**Crystals of space group P3m1 that contain selenium: minimum direct gaps**

For 13 crystals of space group P3m1 that contain selenium, the minimum direct gaps were calculated with TASK, using GPAW. The results are given in the following table. The crystal structures had been relaxed beforehand with r2SCAN. The mean atomic mass required no calculation of the crystal and was obtained from the formula alone.

```
crystal,minimum direct gap (eV),mean atomic mass (u)
SnPb5TeSe5,1.13,139.76
Cd2Pb2Te3Se,2.38,137.62
Cd2Hg2Te3Se,0.32,135.97
Cd6Te3Se2S,1.38,103.94
Zn2Cd2Te3Se,1.41,102.17
Zn2CdTeSe2,1.13,88.12
Zn2TeSe,1.84,84.33
Ge5SnTeSe5,0.98,83.69
Zn6Te3Se2S,1.80,80.42
ZnCdSeS,2.29,72.21
Zn2BeTeSe2,2.73,70.89
Mg2TeSe,4.08,63.80
MgZnSe2,3.30,61.91
```

Of the crystals in the table, Mg2TeSe had the largest minimum direct gap, at 4.08 eV, and Cd2Hg2Te3Se the smallest, at 0.32 eV. In most cases, a higher mean atomic mass was accompanied by a smaller minimum direct gap. This did not hold for Cd2Pb2Te3Se and Ge5SnTeSe5. The mean atomic mass of Cd2Pb2Te3Se, 137.62 u, exceeded that of Ge5SnTeSe5, 83.69 u, but the minimum direct gap of Cd2Pb2Te3Se was larger, at 2.38 eV against 0.98 eV. With values of mean atomic mass of 137.62 u and 135.97 u, Cd2Pb2Te3Se and Cd2Hg2Te3Se were almost alike in this respect, yet their minimum direct gap was clearly different: 2.38 eV for Cd2Pb2Te3Se and 0.32 eV for Cd2Hg2Te3Se.